## Calculated net spin moments per atom for crystals that contain boron

Below are calculated net spin moments per atom for 13 crystals that contain boron. Method: AM05, program: VASP 6.6.1. Before these calculations, the structures had been relaxed with PBEsol. No calculation is behind the mean atomic mass. It is read off the formula.

<table>
<tr><th>crystal</th><th>structure</th><th>mean atomic mass (u)</th><th>net moment per atom (μB)</th></tr>
<tr><td>Fe3NiB2</td><td>Fmm2</td><td>41</td><td>0.99</td></tr>
<tr><td>FeCoB</td><td>Ima2</td><td>42</td><td>0.97</td></tr>
<tr><td>FeBO3</td><td>R-3c</td><td>23</td><td>0.93</td></tr>
<tr><td>AlFe2B2</td><td>Cmmm</td><td>32</td><td>0.47</td></tr>
<tr><td>VBO3</td><td>R-3c</td><td>22</td><td>0.40</td></tr>
<tr><td>FeCoB2</td><td>I-4m2</td><td>34</td><td>0.38</td></tr>
<tr><td>MnCoB2</td><td>I-4m2</td><td>34</td><td>0.36</td></tr>
<tr><td>CoPdB</td><td>Ima2</td><td>59</td><td>0.22</td></tr>
<tr><td>FeNiB2</td><td>Amm2</td><td>34</td><td>0.20</td></tr>
<tr><td>CoPtB</td><td>Ima2</td><td>88</td><td>0.19</td></tr>
<tr><td>Mn2AlB2</td><td>Cmmm</td><td>32</td><td>0.14</td></tr>
<tr><td>CoNiB</td><td>Ima2</td><td>43</td><td>0.11</td></tr>
<tr><td>MnB2</td><td>P6/mmm</td><td>26</td><td>0.00</td></tr>
</table>

The largest net spin moment per atom belongs to Fe3NiB2 (0.99 μB), the smallest to MnB2 (0.00 μB). Within this table, knowing the net spin moment per atom doesn't help much in guessing the mean atomic mass. With only one element changing down its group, the net spin moment per atom goes up and down: CoNiB 0.11 μB, CoPdB 0.22 μB, CoPtB 0.19 μB. The 6 crystals that contain iron have a mean net spin moment per atom of 0.66 μB, the others one of 0.20 μB.